Calculated lattice parameter a, minimum optical phonon frequency and elastic constant C44 of crystals of space group Pm-3

In the table, 10 crystals of space group Pm-3 are listed together with their lattice parameter a, minimum optical phonon frequency and elastic constant C44, obtained from MACE-MPA-0 calculations performed in MACE.

```
crystal    a (Å)  min. optical phonon at Γ (cm⁻¹)  C44 (GPa)
AlGaMo6    4.972                           124.43      86.53
BaMgPt6O8  5.876                           112.44      61.19
V6PdSi     4.727                           112.10      68.26
Mo6SiAs    4.945                           103.00      60.06
Cr6CdGe    4.689                            99.12      63.57
MgPt6PbO8  5.829                            73.61      60.05
Nb6InPb    5.358                            68.16      57.01
AlPtMo6    5.005                            66.26      68.86
Hf6GaPb    5.546                            51.55      39.48
CaMgPt6O8  5.811                            17.94      24.66
```

In general, the minimum optical phonon frequency is higher where the elastic constant C44 is higher. Compare AlPtMo6 and Mo6SiAs: the elastic constant C44 is higher for AlPtMo6 (68.86 GPa against 60.06 GPa), whereas the minimum optical phonon frequency of AlPtMo6 is lower (66.26 cm⁻¹ against 103.00 cm⁻¹). This does not follow the tendency. The minimum optical phonon frequencies range from 17.94 cm⁻¹ for CaMgPt6O8 to 124.43 cm⁻¹ for AlGaMo6.